The table gives lattice parameter b and product of resistivity and mean free path of 8 crystals of space group Pmn2_1. These are calculated values, obtained with PBEsol in VASP.

| crystal | b (Å) | resistivity × mean free path (×10⁻¹⁶ Ω m²) |
|---|---|---|
| PtSnSb | 5.487 | 18.224 |
| NiSnSb | 5.491 | 17.038 |
| AuSnSb | 5.308 | 16.539 |
| TiSiN | 5.183 | 16.042 |
| HfTiN | 5.140 | 14.207 |
| ZrTiN | 5.160 | 13.857 |
| CuSnSb | 5.107 | 12.390 |
| TiWN | 5.195 | 10.891 |

PtSnSb has the largest product of resistivity and mean free path in the table, at 18.224 ×10⁻¹⁶ Ω m². TiWN has the smallest, at 10.891 ×10⁻¹⁶ Ω m². The trend is positive. Crystals whose product of resistivity and mean free path is larger usually show a larger lattice parameter b. HfTiN and TiWN do not fit. With 14.207 ×10⁻¹⁶ Ω m² against 10.891 ×10⁻¹⁶ Ω m², HfTiN has the larger product of resistivity and mean free path. Its lattice parameter b, 5.140 Å, is nonetheless smaller than that of TiWN, 5.195 Å.